**The formation energy and density of crystals of two elements**

I ran WC calculations in SIESTA for 12 crystals of two elements, and the table gives the formation energy and density that came out of them.

<table>
<tr><th>crystal</th><th>structure</th><th>formation energy (eV/atom)</th><th>density (g/cm³)</th></tr>
<tr><td>SiC</td><td>R3m</td><td>-0.26</td><td>3.2</td></tr>
<tr><td>RbO</td><td>zinc blende</td><td>-0.46</td><td>2.8</td></tr>
<tr><td>Cu2S</td><td>Pn-3m</td><td>0.10</td><td>4.5</td></tr>
<tr><td>CdO</td><td>zinc blende</td><td>-1.06</td><td>6.5</td></tr>
<tr><td>AgAu</td><td>CsCl type</td><td>-0.02</td><td>14.7</td></tr>
<tr><td>Al2Cu</td><td>I4/mcm</td><td>-0.19</td><td>4.5</td></tr>
<tr><td>CrB4</td><td>Pnnm</td><td>-0.38</td><td>4.3</td></tr>
<tr><td>Ti3Ag5</td><td>Amm2</td><td>0.08</td><td>8.5</td></tr>
<tr><td>BaC2</td><td>C2/c</td><td>0.12</td><td>4.0</td></tr>
<tr><td>HfB</td><td>rock salt</td><td>-0.50</td><td>11.4</td></tr>
<tr><td>WO3</td><td>P-42_1m</td><td>-2.24</td><td>6.9</td></tr>
<tr><td>ZnO</td><td>zinc blende</td><td>-1.55</td><td>5.7</td></tr>
</table>

I find the highest density for AgAu, 14.7 g/cm³, and the lowest for RbO, 2.8 g/cm³. As far as this table goes, the formation energy does not follow the density in any recognisable way.